Entries: 7 films that contain zirconium. For each, band gap, electron affinity and ionisation energy as calculated with PBE0@PBE (GPAW). Geometry from a prior relaxation with PBE.

```
crystal         crystal structure    film  band gap (eV)  electron affinity (eV)  ionisation energy (eV)
ZrSiO4(110)              I4_1/amd   4.7 Å          6.614                   2.820                   9.433
ZrHfO4(010)                P2_1/m   7.2 Å          6.190                   1.366                   7.556
ZrGeO4(001)                I4_1/a   5.3 Å          6.066                   3.017                   9.083
Na4ZrCO6(100)                  C2  14.0 Å          5.108                   0.986                   6.094
ZrO2(010)                  P2_1/c   7.9 Å          4.301                   0.990                   5.292
ZrCdSeC(11-20)               P3m1   4.0 Å          2.864                   2.095                   4.959
ZrSnO4(001)              I4_1/amd   3.4 Å          2.326                   5.054                   7.380
```

- Of all entries, ZrSiO4(110) has the highest ionisation energy and ZrCdSeC(11-20) the lowest (9.433 eV and 4.959 eV).
- Crystals with a larger band gap mostly have a higher ionisation energy as well.
- Exception: ZrO2(010) has the larger band gap (4.301 eV vs 2.326 eV for ZrSnO4(001)), but its ionisation energy is lower (5.292 eV vs 7.380 eV).